Calculated maximum gap near the Fermi level and change in volume per atom of point defects in crystals that contain tin

Here we look at 14 point defects in crystals that contain tin. For each one, the maximum gap near the Fermi level and change in volume per atom were calculated with r2SCAN+D3(BJ), using the unnamed plane-wave code.

\begin{tabular}{lrrrr}
\hline
crystal & crystal structure & defect & max. gap near the Fermi level (eV) & change in volume (\%) \\
\hline
SnO2 & Pbcn & 6.25\% F & 1.613 & 3.00 \\
TiSnSe2S2 & P3m1 & Sb-doped, cell of 24 atoms & 0.323 & 3.07 \\
SnSe2 & CdI2 type & 5.56\% Hf & 0.834 & 0.14 \\
Cd2SnO4 & Pbam & Ga-doped, cell of 28 atoms & 0.862 & -0.33 \\
Si2SnC3 & Cm & P-doped, cell of 24 atoms & 1.046 & -0.69 \\
HfSn3SeS7 & R3m & Sb-doped, cell of 48 atoms & 0.479 & 0.11 \\
ZnSnAs2 & I-42d & Cd-doped, cell of 32 atoms & 0.335 & 1.47 \\
Cu2ZnSnS4 & I-4 & O-doped, cell of 32 atoms & 0.431 & -1.71 \\
BeCdSn2As4 & I-42m & Mg-doped, cell of 40 atoms & 0.291 & 2.22 \\
SnSeS & P2/m & I-doped, cell of 24 atoms & 0.914 & 4.10 \\
HfSnSe2S2 & P3m1 & Te-doped, cell of 24 atoms & 0.633 & 2.00 \\
Sn2AsPCl2 & Pm & 25\% S & 1.608 & 0.57 \\
SnS2 & CdI2 type & Br-doped, +1.6\% biaxial strain in the (0001) plane, cell of 27 atoms & 1.613 & 2.29 \\
Si3SnO8 & Immm & In-doped, cell of 48 atoms & 4.682 & 0.71 \\
\hline
\end{tabular}

For these crystals, the maximum gap near the Fermi level and the change in volume per atom do not appear to be related in any clear way. The largest change in volume per atom in this table is that of I-doped SnSeS, 4.10 %, while the smallest is that of O-doped Cu2ZnSnS4, -1.71 %. Although SnO2 with 6.25% F and Sn2AsPCl2 with 25% S are almost level in maximum gap near the Fermi level (1.613 eV against 1.608 eV), the change in volume per atom of SnO2 with 6.25% F is 3.00 % and that of Sn2AsPCl2 with 25% S is 0.57 %.